**On the band gaps of crystals of space group R3m**

The following table gathers calculated band gaps for 9 crystals of space group R3m. The calculations were performed in VASP 6.6.1 at the rSCAN level. All structures had been relaxed beforehand at the LDA level. The mean atomic mass is not a result of the calculations but follows directly from the chemical formula.

```json
[
  {"crystal": "CrAgTeS", "band gap (eV)": 0.00, "mean atomic mass (u)": 79.88},
  {"crystal": "Al3Sb2As5", "band gap (eV)": 0.00, "mean atomic mass (u)": 69.91},
  {"crystal": "Al3BAs4", "band gap (eV)": 0.65, "mean atomic mass (u)": 48.93},
  {"crystal": "MgZn3PbS5", "band gap (eV)": 0.98, "mean atomic mass (u)": 58.79},
  {"crystal": "CdPbSe2", "band gap (eV)": 1.14, "mean atomic mass (u)": 119.39},
  {"crystal": "Al3In2As5", "band gap (eV)": 1.21, "mean atomic mass (u)": 68.52},
  {"crystal": "Sc3AlInN5", "band gap (eV)": 1.27, "mean atomic mass (u)": 34.67},
  {"crystal": "CdPbS2", "band gap (eV)": 1.31, "mean atomic mass (u)": 95.93},
  {"crystal": "Al3Ga2As5", "band gap (eV)": 1.63, "mean atomic mass (u)": 59.50}
]
```

As far as these crystals are concerned, the band gap and the mean atomic mass seem to vary independently.

The calculations leave open whether every crystal considered here can be produced, and certain of them are known only as hypothetical structures.